Calculated with PBEsol in Quantum ESPRESSO 7.5, the degrees of spin polarisation near the Fermi level of 14 crystals that contain copper are collected in the table below. Relaxation of the crystal structures had been carried out with PBE beforehand. Mean atomic masses were derived from the formulas, not obtained from the calculations.

```
crystal     structure  mean atomic mass (u)  degree of spin polarisation (%)
MnAl2Cu        P4/mmm                  43.1                                2
ScCo2CuS4      P4/mmm                  44.3                                3
CdCu2O3         I-4m2                  47.9                               37
Cs2CuF6         Fm-3m                  49.3                              100
Co3Ni3Cu2        P4mm                  60.0                               71
Co2NiCu          Pmm2                  60.0                               69
CsCuCl3      P6_3/mmc                  60.6                               96
NiCu             P3m1                  61.1                               52
NiCu           P4/nmm                  61.1                               64
CoCu        NiAs type                  61.2                               68
CoCu2          I4/mmm                  62.0                               64
MnCu5            P2/m                  62.1                               35
MnCoCu3Pd3       Pmm2                  78.0                               70
CoCuPt           I4mm                 105.9                               62
```

Degree of spin polarisation near the Fermi level ranges from 2 % for MnAl2Cu up to 100 % for Cs2CuF6. In this set, knowing the mean atomic mass of a crystal says little about its degree of spin polarisation near the Fermi level.

For CsCuCl3 and NiCu (P3m1), mean atomic mass is almost identical at 60.6 u and 61.1 u, whereas degree of spin polarisation near the Fermi level differs clearly, at 96 % and 52 %. Of the crystals in the table, 3 contain manganese. Their mean degree of spin polarisation near the Fermi level is 36 %, compared with 62 % for the remainder.